### Density of states at the Fermi level and density of states near the Fermi level computed for a set of crystals that contain sulfur

The table lists the density of states at the Fermi level and density of states near the Fermi level of 6 crystals that contain sulfur, calculated with LDA in GPAW. The structures were not relaxed with the method used here but with PBE+D3(BJ).

| crystal | structure | DOS at the Fermi level (states/eV per atom) | DOS within 0.2 eV of the Fermi level (states/eV per atom) |
|---|---|---|---|
| NbSeS | P6_3mc | 0.984 | 0.91 |
| TiPS3 | R-3 | 0.606 | 0.60 |
| TaWSe2S2 | P3m1 | 0.492 | 0.44 |
| NbWSe2S2 | P3m1 | 0.492 | 0.47 |
| TaSnS4 | P2/m | 0.483 | 0.41 |
| ReWSe2S2 | P3m1 | 0.522 | 0.49 |

Most crystals with a higher density of states at the Fermi level also show a higher density of states near the Fermi level. Of all entries, NbSeS has the highest density of states near the Fermi level (0.91 states/eV per atom) and TaSnS4 the lowest density of states near the Fermi level (0.41 states/eV per atom). The mean density of states near the Fermi level is 0.47 states/eV per atom for the 3 crystals that contain tungsten and 0.64 states/eV per atom for the others.